I ran PBEsol calculations in the unnamed plane-wave code for 9 crystals that contain hafnium and collected their basal-plane phonon-limited resistivity at 300 K, elastic constant C11, shear modulus and transverse speed of sound in the table below.

| crystal | structure | basal-plane phonon-limited resistivity at 300 K (μΩ cm) | C11 (GPa) | shear modulus (GPa) | transverse speed of sound (km/s) |
|---|---|---|---|---|---|
| HfMoPC | P3m1 | 36.6 | 356 | 125 | 3.563 |
| ZrHf2TiN4 | P4mm | 19.9 | 494 | 168 | 4.027 |
| HfNbN2 | P6_3/mmc | 60.4 | 495 | 143 | 3.543 |
| HfTaC2 | P-3m1 | 35.6 | 505 | 170 | 3.608 |
| HfTi2N3 | P-3m1 | 18.8 | 516 | 187 | 4.625 |
| ZrHfN2 | P6_3/mmc | 35.8 | 524 | 189 | 4.216 |
| HfTiN2 | P-6m2 | 26.8 | 541 | 158 | 3.945 |
| HfNb2VN4 | P-6m2 | 21.0 | 580 | 185 | 4.391 |
| HfTaNb2N4 | P-6m2 | 18.9 | 613 | 202 | 4.156 |

HfNbN2 has the highest basal-plane phonon-limited resistivity at 300 K in the table, at 60.4 μΩ cm, and HfTi2N3 the lowest basal-plane phonon-limited resistivity at 300 K, at 18.8 μΩ cm. I see a tendency for the basal-plane phonon-limited resistivity at 300 K to run against the transverse speed of sound: where the transverse speed of sound is higher, the basal-plane phonon-limited resistivity at 300 K is mostly lower. One exception is ZrHfN2: its transverse speed of sound is higher than that of ZrHf2TiN4 (4.216 km/s against 4.027 km/s), yet its basal-plane phonon-limited resistivity at 300 K is higher (35.8 μΩ cm against 19.9 μΩ cm).